For 8 crystals of space group Cm, the table gives the formation energy and band gap as calculated with r2SCAN in the unnamed code. The column of mean atomic mass needs no calculation. We read it off the formula.

| crystal | mean atomic mass (u) | formation energy (eV/atom) | band gap (eV) |
|---|---|---|---|
| SiPb6C5 | 110.94 | 1.0847 | 0.0 |
| Mg3Be2CdTe6 | 80.75 | -0.7276 | 2.7 |
| ZnGaCuSe3 | 72.59 | -0.6511 | 0.4 |
| Ba2CuAgO3 | 70.58 | -1.7395 | 1.9 |
| TaNb2N3 | 68.13 | -1.3028 | 0.6 |
| WSiC2 | 58.99 | 0.2605 | 0.0 |
| Si3Sn | 50.74 | 0.4969 | 0.0 |
| Al6AsN5 | 25.57 | -1.1979 | 0.3 |

The 3 crystals that contain silicon have a mean band gap of 0.0 eV, while the others average 1.2 eV. The formation energy and the band gap mostly move in opposite directions in this table. The tendency fails for Mg3Be2CdTe6 against TaNb2N3: the formation energy of Mg3Be2CdTe6 is higher (-0.7276 eV/atom versus -1.3028 eV/atom), and still its band gap is larger (2.7 eV versus 0.6 eV).